**Calculated basal-plane Drude plasma energy, electron–phonon coupling constant and bulk modulus of crystals that contain niobium**

The table lists basal-plane Drude plasma energy, electron–phonon coupling constant and bulk modulus for 9 crystals that contain niobium, calculated with PBEsol in the unnamed code.

```
crystal            basal-plane Drude plasma energy (eV)  electron–phonon coupling λ  bulk modulus (GPa)
TiNb2 (CdI2 type)                                  4.72                       1.297               159.1
Zr2NbCN2 (P3m1)                                    6.60                       0.861               277.9
TaNbN (P4/nmm)                                     6.24                       0.618               272.4
HfNbB2 (R-3m)                                      6.13                       0.311               212.0
Nb2Mo3 (R-3m)                                      7.55                       0.288               240.3
NbMo2 (CdI2 type)                                  8.09                       0.275               247.5
Nb2Mo3 (I4/mmm)                                    7.55                       0.261               240.5
NbMoGe4 (P4/mmm)                                   4.11                       0.212               167.5
NbMoSi4 (P4/mmm)                                   4.16                       0.197               200.4
```

Where the bulk modulus is higher, the basal-plane Drude plasma energy is usually higher too. TaNbN does not fit this trend. Its bulk modulus is higher than that of Nb2Mo3 (R-3m) (272.4 GPa against 240.3 GPa), yet its basal-plane Drude plasma energy is lower (6.24 eV against 7.55 eV). Zr2NbCN2 and NbMo2 likewise go against the tendency. The bulk modulus of Zr2NbCN2 is higher (277.9 GPa against 247.5 GPa), and still its basal-plane Drude plasma energy is lower (6.60 eV against 8.09 eV). Bulk modulus ranges from 159.1 GPa for TiNb2 to 277.9 GPa for Zr2NbCN2.